## Table of density of states near the Fermi level and work function for films that contain germanium

For 7 films that contain germanium we calculated density of states near the Fermi level and work function with revPBE, using VASP, and collected the results in the table. Before these calculations, the structures were relaxed with PBE.

| crystal | crystal structure | film | DOS within 0.2 eV of the Fermi level (states/eV per atom) | work function (eV) |
|---|---|---|---|---|
| CoPtGe2(100) | Pmn2_1 | 3.6 Å | 1.0 | 4.574 |
| TiTaSiGe(100) | Pmn2_1 | 5.2 Å | 0.9 | 4.291 |
| CoIrSiGe(100) | P2_1 | 9.3 Å | 0.8 | 4.447 |
| WMoSi2Ge2(010) | Amm2 | 7.0 Å | 0.7 | 4.210 |
| NiGe(100) | Pnma | 8.1 Å | 0.6 | 4.494 |
| ZnAuGe2(100) | Pmn2_1 | 4.0 Å | 0.5 | 4.060 |
| Pt2SiGe(100) | Pmma | 7.5 Å | 0.3 | 4.796 |

No crystal here exceeds the density of states near the Fermi level of CoPtGe2(100), which is 1.0 states/eV per atom, and none falls below that of Pt2SiGe(100), which is 0.3 states/eV per atom. Knowing the density of states near the Fermi level of a crystal in this table tells little about its work function.